Computed change in volume per atom and distance to the site's neighbours for a set of point defects in crystals that contain antimony

The change in volume per atom and distance to the site's neighbours in this table belong to 11 point defects in crystals that contain antimony and result from calculations with rev-vdW-DF2 in VASP 6.6.1.

\begin{tabular}{lrrrr}
\hline
crystal & crystal structure & defect & change in volume (\%) & mean distance to neighbours (Å) \\
\hline
ScGe2SbTe5 & P3m1 & 25\% Tl & 2.538 & 3.36 \\
GaIn3Bi3Sb & Pmm2 & 8.33\% Sn & 0.503 & 3.52 \\
NbSbI & P-6m2 & 12.5\% Te & 0.168 & 2.78 \\
Sb2Te2S & R3m & 12.5\% Bi, +1.2\% biaxial strain in the (0001) plane & -0.100 & 3.17 \\
GeBiSb3Te7 & P3m1 & Sn-doped, cell of 36 atoms & -0.283 & 3.14 \\
Ge2Sb2Te5 & P-3m1 & Ga-doped, cell of 36 atoms & -0.816 & 3.01 \\
Ca3Au3Sb2P & P-6 & 25\% S & -0.961 & 2.95 \\
InGe2SbSe5 & P3m1 & Si-doped, cell of 36 atoms & -0.993 & 2.80 \\
BiSb3Te5Se & R3m & Ge-doped, cell of 30 atoms & -1.441 & 3.02 \\
Sb2Se3 & Pnma & Ti-doped, cell of 40 atoms & -2.196 & 2.65 \\
Sb2Te3 & R-3m & 8.33\% Si & -4.077 & 2.75 \\
\hline
\end{tabular}

- Sort the table by distance to the site's neighbours, and the change in volume per atom mostly increases along with it.
- Ge-doped BiSb3Te5Se does not fit this tendency: its distance to the site's neighbours is larger than that of NbSbI with 12.5% Te (3.02 Å against 2.78 Å), yet its change in volume per atom is smaller, -1.441 % against 0.168 %.
- GaIn3Bi3Sb with 8.33% Sn has the largest distance to the site's neighbours in the table, 3.52 Å, and Ti-doped Sb2Se3 has the smallest, 2.65 Å.